### Surface energy and mean nearest-neighbour distance of films with (100) faces

We begin with a table of 15 films with (100) faces and their surface energy and mean nearest-neighbour distance. The values come from calculations with LDA, carried out in the unnamed plane-wave code.

| crystal | crystal structure | film | surface energy (J/m²) | mean nearest-neighbour distance (Å) |
|---|---|---|---|---|
| Cs2TiIBrCl4(100) | I4mm | 14.8 Å | 0.16 | 2.63 |
| GaIn3Te4(100) | I-42m | 12.3 Å | 0.28 | 2.83 |
| Te5Se(100) | C2 | 5.9 Å | 0.41 | 2.88 |
| Te(100) | Cmmm | 9.0 Å | 0.43 | 3.08 |
| TiVO4(100) | Cmmm | 6.4 Å | 0.58 | 1.80 |
| Sc2SeS2(100) | I-4m2 | 3.8 Å | 0.65 | 2.42 |
| Al3GaIn2As6(100) | C2/m | 6.8 Å | 0.66 | 2.54 |
| La3Sn7(100) | Cmmm | 9.1 Å | 0.93 | 3.10 |
| Si2Ge3C(100) | Imm2 | 7.3 Å | 1.29 | 2.02 |
| TiIrO4(100) | Cmmm | 9.5 Å | 1.78 | 1.90 |
| TiGe2(100) | Fddd | 7.4 Å | 1.94 | 2.52 |
| HfAl3(100) | I4/mmm | 5.9 Å | 1.97 | 2.78 |
| YIr2Si2(100) | I4/mmm | 6.0 Å | 2.44 | 2.47 |
| Ir5Ru(100) | C2/m | 8.8 Å | 2.86 | 2.64 |
| TaW(100) | Cmmm | 8.0 Å | 3.82 | 2.65 |

Knowing the surface energy of a crystal here tells us little about its mean nearest-neighbour distance.